In MACE 0.3.16, we ran MACE-MPA-0 calculations on 18 films with (11-20) faces that contain antimony. The table holds the resulting surface energy and mean nearest-neighbour distance.

\begin{tabular}{lrrrr}
\hline
crystal & crystal structure & film & surface energy (J/m²) & mean nearest-neighbour distance (Å) \\
\hline
AlGaSbAs(11-20) & P3m1 & 6.3 Å & 0.4 & 2.523 \\
Al4GaSb5(11-20) & R3m & 4.4 Å & 0.4 & 2.652 \\
PdSb(11-20) & NiAs type & 12.3 Å & 0.7 & 2.712 \\
Al3Ga2SbAs4(11-20) & R3m & 4.1 Å & 0.5 & 2.462 \\
Ca4Sb2Se(11-20) & P-6m2 & 12.4 Å & 0.5 & 2.957 \\
ScNbCo2Sb2(11-20) & R3m & 8.3 Å & 1.5 & 2.502 \\
AlInSbN(11-20) & P3m1 & 3.9 Å & 0.3 & 2.083 \\
In3SbAs2(11-20) & P3m1 & 6.6 Å & 0.4 & 2.678 \\
LaYSb2(11-20) & R-3m & 4.5 Å & 0.8 & 2.992 \\
Al2Ga3SbP4(11-20) & R3m & 7.9 Å & 0.6 & 2.375 \\
In3SbAsP(11-20) & P3m1 & 6.5 Å & 0.4 & 2.626 \\
GaInSbP(11-20) & R3m & 8.6 Å & 0.3 & 2.527 \\
In5Sb3AsP(11-20) & R3m & 4.5 Å & 0.3 & 2.676 \\
Al4GaSb2As3(11-20) & R3m & 6.2 Å & 0.5 & 2.511 \\
AlIn2SbAs2(11-20) & P3m1 & 6.5 Å & 0.5 & 2.583 \\
AlSb(11-20) & wurtzite & 4.4 Å & 0.4 & 2.653 \\
SrZn2Sb2(11-20) & P-3m1 & 4.5 Å & 0.4 & 2.810 \\
GaIn4Sb5(11-20) & R3m & 7.0 Å & 0.4 & 2.784 \\
\hline
\end{tabular}

With 2.992 Å, the mean nearest-neighbour distance of LaYSb2(11-20) is the largest in this table. The mean nearest-neighbour distance of AlInSbN(11-20), 2.083 Å, is the smallest. If you sort the crystals by surface energy, the mean nearest-neighbour distance column shows no clear pattern.